In this table you will find 11 sheets that contain tin. I computed their energy above the bulk and electron affinity with rVV10, running the unnamed code.

\begin{tabular}{lrrr}
\hline
crystal & form & energy above the bulk (J/m²) & electron affinity (eV) \\
\hline
ZrSnS4 & 3 layers & 0.378 & 6.586 \\
HfSn3S8 & single layer & 0.351 & 6.091 \\
Nb2Sn3S10 & single layer & 0.375 & 5.729 \\
NbSnSeS3 & single layer & 0.365 & 5.635 \\
Pt2Sn3S10 & single layer & 0.358 & 5.004 \\
GeSnBi4Te8 & single layer & 0.415 & 4.495 \\
SnSb2Te4 & single layer & 0.429 & 4.474 \\
SnSe & 2 layers & 0.534 & 3.732 \\
SnO & 2 layers & 0.402 & 3.217 \\
GeSnF4 & 2 layers & 0.474 & 2.632 \\
FeSn2C6N6 & 2 layers & 0.565 & 1.797 \\
\hline
\end{tabular}

I find the highest energy above the bulk for FeSn2C6N6, at 0.565 J/m², and the lowest for HfSn3S8, at 0.351 J/m². Where the electron affinity is larger, the energy above the bulk is mostly lower. Not every pair fits. For ZrSnS4 and Pt2Sn3S10 the electron affinity is 6.586 eV and 5.004 eV, the energy above the bulk 0.378 J/m² and 0.358 J/m², so ZrSnS4 has the higher energy above the bulk in spite of its larger electron affinity. The mean energy above the bulk is 0.365 J/m² for the 5 crystals that contain sulfur and 0.470 J/m² for all others.